The table below lists the minimum direct gap, electron affinity and ionisation energy of 8 sheets that contain tellurium, all calculated with HSEsol in VASP. Before these calculations, the structures had been relaxed with a different method, rev-vdW-DF2.

```
crystal                              form  minimum direct gap (eV)  electron affinity (eV)  ionisation energy (eV)
SnSb2Te4                         2 layers                     0.52                    4.44                    4.96
GeSnSb4Te8                       2 layers                     0.56                    4.26                    4.82
PbSb2Te4    parallel, Te over a deeper Te                     0.61                    4.46                    5.08
SnTe                         single layer                     1.15                    3.89                    4.71
GeBi2Te4                     single layer                     1.41                    4.25                    5.59
WTe2                             3 layers                     1.50                    3.71                    5.05
Mo2Te3Se                         2 layers                     1.55                    3.67                    5.01
MoTe2             turned 180°, Te over Te                     1.65                    3.74                    5.30
```

If you sort by minimum direct gap, MoTe2 comes out on top with 1.65 eV and SnSb2Te4 at the bottom with 0.52 eV. Looking down the columns, crystals with a larger electron affinity usually show a smaller minimum direct gap. PbSb2Te4 and SnSb2Te4 go against the trend. The electron affinity is larger for PbSb2Te4 (4.46 eV versus 4.44 eV), but the minimum direct gap of PbSb2Te4 (0.61 eV) is larger than that of SnSb2Te4 (0.52 eV). Averaged over the 3 crystals that contain antimony, the minimum direct gap comes to 0.56 eV, compared with 1.45 eV for the remaining ones.